Each of the 17 elemental crystals in the table was calculated with PW91 using VASP 6.6.1, and the columns give their Fermi velocity and volume per atom.

```
crystal  structure  mean Fermi velocity (×10⁵ m/s)  volume per atom (Å³)
Fe             fcc                             3.6                 10.31
Ni             fcc                             2.7                 10.89
Fe             bcc                             4.0                 11.31
Cu             fcc                            11.0                 12.01
Ru             fcc                             6.7                 13.89
Rh             fcc                             5.8                 14.12
Ir             fcc                             7.6                 14.66
Mo             bcc                             7.8                 15.85
Nb             bcc                             5.5                 18.14
S             C2/m                             5.4                 18.70
Se            C2/m                             5.7                 23.24
Sn        I4_1/amd                            12.4                 28.43
Te            C2/m                             5.8                 33.04
Ca             fcc                             3.6                 41.77
Ba             bcc                             3.8                 62.57
K              bcc                             8.2                 73.51
Cs             bcc                             5.4                115.39
```

Of the crystals listed, Sn has the highest Fermi velocity, 12.4 ×10⁵ m/s, and Ni the lowest, 2.7 ×10⁵ m/s. No clear trend links the volume per atom to the Fermi velocity among the entries listed.